We calculated lattice parameters c for 8 crystals of the WC type that contain cobalt with LDA, using VASP 6.6.1. The table gives the results. Mean atomic masses follow from the chemical formulas and are not results of the calculations.

| crystal | c (Å) | mean atomic mass (u) |
|---|---|---|
| CoP | 2.4524 | 45.0 |
| TiCo | 3.7208 | 53.4 |
| MnCo | 3.8630 | 56.9 |
| CoCu | 4.1105 | 61.2 |
| NbCo | 4.1716 | 75.9 |
| CoAg | 4.3920 | 83.4 |
| TaCo | 4.0658 | 119.9 |
| CoW | 4.1184 | 121.4 |

Of the crystals listed, CoAg has the largest lattice parameter c (4.3920 Å) and CoP the smallest lattice parameter c (2.4524 Å). In most cases, the mean atomic mass increases as the lattice parameter c does. One exception is NbCo compared with TaCo: its lattice parameter c is larger (4.1716 Å against 4.0658 Å), but its mean atomic mass is lower (75.9 u against 119.9 u). The lattice parameter c is larger for CoAg (4.3920 Å) than for CoW (4.1184 Å), but the mean atomic mass is lower for CoAg (83.4 u) than for CoW (121.4 u), so this pair is another exception. With almost equal lattice parameter c, 4.1105 Å for CoCu and 4.0658 Å for TaCo, the two differ clearly in mean atomic mass: 61.2 u against 119.9 u.